## Calculated mean nearest-neighbour distance and band gap for crystals of space group C2/c

Below are mean nearest-neighbour distance and band gap of 10 crystals of space group C2/c. All values were calculated with HSE06 using the unnamed plane-wave code.

| crystal | mean nearest-neighbour distance (Å) | band gap (eV) |
|---|---|---|
| YTaO4 | 1.96 | 5.7 |
| LaNbO4 | 1.96 | 5.5 |
| CaO2 | 1.77 | 5.5 |
| LaBiO4 | 2.10 | 2.7 |
| Sc2InN3 | 2.23 | 2.5 |
| BiO2 | 2.10 | 2.5 |
| BaTiS4 | 2.32 | 2.3 |
| Sc2GaN3 | 2.17 | 2.1 |
| Sc2AlN3 | 2.12 | 1.6 |
| LaNbS4 | 2.45 | 1.2 |

YTaO4 has the largest band gap in the table, 5.7 eV, and LaNbS4 the smallest, 1.2 eV. Where the band gap is larger, the mean nearest-neighbour distance is usually smaller. Compare Sc2InN3 with Sc2AlN3: band gap 2.5 eV and 1.6 eV, mean nearest-neighbour distance 2.23 Å and 2.12 Å. Here the larger band gap comes with the larger mean nearest-neighbour distance. 5 entries contain oxygen. Their band gap averages 4.4 eV, compared with 1.9 eV for the others.